# Table of Debye temperature and volume per atom for crystals that contain germanium

The values in the table are computed ones: the Debye temperature and volume per atom of 6 crystals that contain germanium, from PW91 runs in SIESTA.

| crystal | structure | elastic Debye temperature (K) | volume per atom (Å³) |
|---|---|---|---|
| LuIn2Ge | P4/mmm | 190.95 | 22.93 |
| Ca3GeAs | Pm-3m | 276.05 | 33.02 |
| Ca3GeP | Pm-3m | 319.60 | 31.11 |
| Ca3GeN | Pm-3m | 419.31 | 22.36 |
| Si3Ge5 | P-43m | 420.16 | 22.81 |
| Ge5C3 | P-43m | 540.81 | 15.11 |

The largest volume per atom belongs to Ca3GeAs (33.02 Å³), the smallest volume per atom to Ge5C3 (15.11 Å³). The volume per atom and the Debye temperature broadly run against each other here. Where the volume per atom is larger, the Debye temperature is mostly lower. Compare Ca3GeAs with LuIn2Ge. Although Ca3GeAs has a larger volume per atom (33.02 Å³ versus 22.93 Å³), its Debye temperature is higher (276.05 K versus 190.95 K).

As a rule, PW91 overestimates volumes slightly, and the densities are therefore slightly underestimated.